Calculated net spin moment per atom and density of states near the Fermi level for crystals of space group P4/mmm

The table below lists the net spin moment per atom and density of states near the Fermi level of 9 crystals of space group P4/mmm, which I calculated with PBE in FLEUR. The geometries come from an earlier relaxation with PBEsol. The mean atomic mass in the table is not a calculated result. It follows from the formula.

```
crystal    net moment per atom (μB)  mean atomic mass (u)  DOS within 0.2 eV of the Fermi level (states/eV per atom)
CoNiW2                          0.2                 121.3                                                        1.2
MnFe2Ni3                        1.3                  57.1                                                        1.0
Mn5Co4Pd                        2.1                  61.7                                                        0.7
AlInCo6N2                       0.5                  52.3                                                        0.7
La2NiSiO6                       0.1                  46.1                                                        0.2
Mn2GaNiN                        0.7                  50.5                                                        0.6
ScVZn2                          0.4                  56.7                                                        0.8
MnNi6Pd                         0.8                  64.2                                                        1.4
Nb2CrFe                         0.1                  73.4                                                        0.7
```

I get the highest density of states near the Fermi level for MnNi6Pd, at 1.4 states/eV per atom, and the lowest density of states near the Fermi level for La2NiSiO6, at 0.2 states/eV per atom. Sorting by mean atomic mass roughly sorts by density of states near the Fermi level too, since higher mean atomic masses tend to come with higher densities of states near the Fermi level. I note Nb2CrFe against MnFe2Ni3 as an exception: the mean atomic mass is 73.4 u vs. 57.1 u, so the mean atomic mass of Nb2CrFe is higher, while its density of states near the Fermi level, 0.7 states/eV per atom, is lower than the 1.0 states/eV per atom I get for MnFe2Ni3.